Computed density and volume per atom for crystals that contain sodium

The table below collects the density and volume per atom for 16 crystals that contain sodium, computed with SevenNet-l3i5 in SevenNet 0.13.0.

```
crystal              structure  density (g/cm³)  volume per atom (Å³)
Na2LiRh3O6                C2/m              5.8                 10.86
NaFeO2                    R-3m              4.2                 11.00
NaScO2                I4_1/amd              3.6                 11.68
NaLi2CuO2                 I4mm              3.0                 12.13
Na2OsO4                  P-62m              5.8                 12.33
NaDyPd6O8                 Pm-3              8.0                 12.37
Na2CuO2                   Immm              3.5                 13.41
Ba2NaLiH6                Fm-3m              3.7                 13.90
Na4H3F                  P4/mmm              1.7                 13.91
NaLaZr2O6                 Imm2              5.2                 13.95
KNaHf4Bi2O12              Pmm2              8.0                 14.32
NaAuC2N2                   R-3              4.1                 18.29
NaTaS3        cubic perovskite              4.4                 22.51
KNaTa2S6                P4/mmm              4.5                 22.69
NaMn2InS4                I-42m              3.2                 24.39
NaLiTe2               P6_3/mmc              4.1                 28.60
```

Of all the crystals here, NaLiTe2 gives the largest volume per atom, 28.60 Å³, and Na2LiRh3O6 the smallest volume per atom, 10.86 Å³. Knowing the volume per atom of one of these crystals wouldn't let us guess its density with any confidence. Density is the mean atomic mass divided by the volume per atom. With the mass in u and the volume in Å³, multiply by 1.6605 to get g/cm³. In volume per atom, NaLi2CuO2 and Na2OsO4 are almost level, 12.13 Å³ against 12.33 Å³. In density they are clearly apart, 3.0 g/cm³ against 5.8 g/cm³.